The table lists the minimum direct gap, surface energy and electron affinity of 11 films that contain silicon, which we calculate with r2SCAN in VASP.

| crystal | crystal structure | film | minimum direct gap (eV) | surface energy (J/m²) | electron affinity (eV) |
|---|---|---|---|---|---|
| Ge2SiN4(010) | P2_1/m | 4.5 Å | 0.869 | 2.61 | 5.371 |
| SiGeO4(001) | P2_1 | 14.1 Å | 3.502 | 1.74 | 4.889 |
| Ag2HgSiTe4(100) | I-42m | 12.6 Å | 1.146 | 0.35 | 4.556 |
| TiSiO4(100) | C2/m | 13.3 Å | 2.047 | 1.08 | 4.207 |
| LaTaSiGeO8(100) | I-4m2 | 10.4 Å | 3.084 | 0.70 | 4.141 |
| ZrSiO4(110) | I4_1/amd | 7.0 Å | 4.740 | 1.42 | 3.475 |
| SiC(100) | C2/m | 19.9 Å | 1.044 | 1.42 | 3.472 |
| HfSiC2(11-20) | R3m | 8.2 Å | 1.087 | 1.64 | 2.888 |
| SiO2(100) | P4_12_12 | 5.0 Å | 6.667 | 0.82 | 2.304 |
| Al2Si2O7(001) | C2/c | 4.4 Å | 4.491 | 1.65 | 1.981 |
| Ba2Si(111) | antifluorite | 9.3 Å | 0.620 | 0.34 | 1.599 |

For these crystals, knowing the minimum direct gap tells us little about the surface energy. The largest value of the minimum direct gap belongs to SiO2(100) (6.667 eV) and the smallest to Ba2Si(111) (0.620 eV). Grouping the 6 crystals that contain oxygen gives a mean minimum direct gap of 4.088 eV. Outside this group the mean is 0.953 eV.